For 12 point defects in crystals that contain tin, the table gives the distance to the site's neighbours, change in volume per atom and density of states near the Fermi level as we calculate them with PBEsol, using VASP 6.6.1.

```
crystal     crystal structure                      defect  mean distance to neighbours (Å)  change in volume (%)  DOS within 0.4 eV of the Fermi level (states/eV per atom)
Cu3Sn                P6_3/mmc                    5.56% Pt                            2.728                  1.10                                                      0.284
Sn                   I4_1/amd                    3.12% Pb                            3.140                  0.55                                                      0.507
Nb2SnC               P6_3/mmc                       25% O                            2.150                  0.07                                                      0.508
SiSn                     R-3m                      25% Al                            2.595                 -5.46                                                      0.258
GeSn3C2                  P3m1                     12.5% N                            2.266                  0.87                                                      0.245
InAu3PdSn3                 Pm                    16.7% Sb                            2.936                 -0.02                                                      0.377
RuSn2                  I4/mcm  Pd-doped, cell of 24 atoms                            2.828                  0.60                                                      0.581
AgAuPd2Sn2              P-3m1  Zn-doped, cell of 36 atoms                            2.951                 -0.20                                                      0.301
Ni3Sn                P6_3/mmc  As-doped, cell of 24 atoms                            2.551                 -1.72                                                      0.773
AuSn                NiAs type                      25% Pd                            2.764                 -5.30                                                      0.466
Li4InAgSn2               R-3m  Zn-doped, cell of 32 atoms                            2.816                 -0.03                                                      0.274
Si2Ge5Sn3                 R3m                    6.67% As                            2.557                  0.62                                                      0.138
```

Of all entries, Sn with 3.12% Pb shows the largest distance to the site's neighbours (3.140 Å) and Nb2SnC with 25% O the smallest distance to the site's neighbours (2.150 Å). We find no clear link between density of states near the Fermi level and distance to the site's neighbours here. For the remaining crystals the mean distance to the site's neighbours is 2.626 Å, while for the 3 that contain gold it is 2.884 Å.